**Mean nearest-neighbour distance and density for a set of crystals that contain silver**

For 10 crystals that contain silver, the mean nearest-neighbour distance and density were calculated in GPAW at the r2SCAN level and are listed below. Mean atomic mass in the table comes from the chemical formula, not from the calculations.

```
crystal      structure  mean atomic mass (u)  mean nearest-neighbour distance (Å)  density (g/cm³)
YMgAg         P6_3/mmc                    74                               2.9857              5.3
LiAg2Si        Heusler                    63                               2.7053              6.8
Zn3Ag5            Amm2                    92                               2.7877              9.5
In3AgAs2Se2      P-4m2                    95                               2.6335              5.6
SrAgAs        P6_3/mmc                    90                               2.8661              6.0
ZrAlAgTe4          I-4                   105                               2.6757              5.0
Al2AgAuO4        P-6m2                    53                               1.9736              7.8
CdAg2GeTe4        Fmm2                   114                               2.6857              5.9
ZnAgAuGeTe4        I-4                   119                               2.6620              6.6
AlAg              Pmma                    67                               2.8238              6.8
```

- No clear relation between mean nearest-neighbour distance and mean atomic mass shows up in this table.
- Similar mean nearest-neighbour distance does not guarantee similar mean atomic mass: LiAg2Si (2.7053 Å, 63 u) and ZrAlAgTe4 (2.6757 Å, 105 u) are a case in point.
- At the top of the mean nearest-neighbour distance range sits YMgAg with 2.9857 Å. At the bottom is Al2AgAuO4 with 1.9736 Å.